We report the minimum direct gaps of 7 crystals that contain vanadium, calculated at the RPBE level with GPAW. Prior to these calculations, the geometries were relaxed using PBE. The formula alone determines the mean atomic mass listed in the table.

```
crystal          minimum direct gap (eV)  mean atomic mass (u)
TaNb2VO10 (Pm)                      1.71                 41.26
VAu3Se3S (R3m)                      0.73                113.85
VGaC2 (P3m1)                        1.23                 36.17
V3Al3N8 (R-3m)                      0.45                 24.70
V2Tl4O7 (P-3m1)                     2.59                 79.34
Li2TaVO6 (R-3)                      1.56                 34.18
Li2TaVO6 (R3)                       2.82                 34.18
```

Among all entries, Li2TaVO6 (R3) has the largest minimum direct gap at 2.82 eV, while V3Al3N8 has the smallest at 0.45 eV. We see no systematic dependence of minimum direct gap on mean atomic mass here. The 4 crystals that contain oxygen have a mean minimum direct gap of 2.17 eV, the others 0.80 eV.